The elastic constant C44 and volume per atom of crystals with the Heusler structure

The elastic constant C44 and volume per atom of 17 crystals with the Heusler structure are shown below. They were computed with UPET 0.3.1 at the PET-MAD-S 1.6 level.

```
crystal,C44 (GPa),volume per atom (Å³)
AgRu2W,136,14.69
NbAlRu2,104,14.60
TiAlRu2,94,13.87
LiIn2Ir,78,16.97
ScAg2Au,66,18.05
LiIn2Pt,65,17.49
RuWMo2,63,15.28
LiAlAg2,62,15.57
LiGaAg2,55,15.65
Hf2AlCu,52,17.60
Li2CuSb,51,15.73
LiInAg2,40,17.85
CuAg2Sn,36,17.50
LiCdAg2,33,17.47
TiTaNb2,23,17.90
Ca2AgSb,21,26.83
Mg2AgSb,8,21.00
```

The smallest volume per atom is found for TiAlRu2, with 13.87 Å³. The largest is found for Ca2AgSb, with 26.83 Å³. Crystals with a larger volume per atom mostly have a lower elastic constant C44. ScAg2Au goes against this tendency when set beside Li2CuSb. Its volume per atom is larger (18.05 Å³ against 15.73 Å³). Its elastic constant C44 is higher (66 GPa against 51 GPa). An additional exception involves LiIn2Ir and RuWMo2. LiIn2Ir has a larger volume per atom, with 16.97 Å³ against 15.28 Å³ for RuWMo2. Its elastic constant C44 of 78 GPa is nevertheless higher than the 63 GPa of RuWMo2. Averaged over the 3 crystals that contain antimony, the volume per atom is 21.19 Å³. Averaged over the others, it is 16.46 Å³.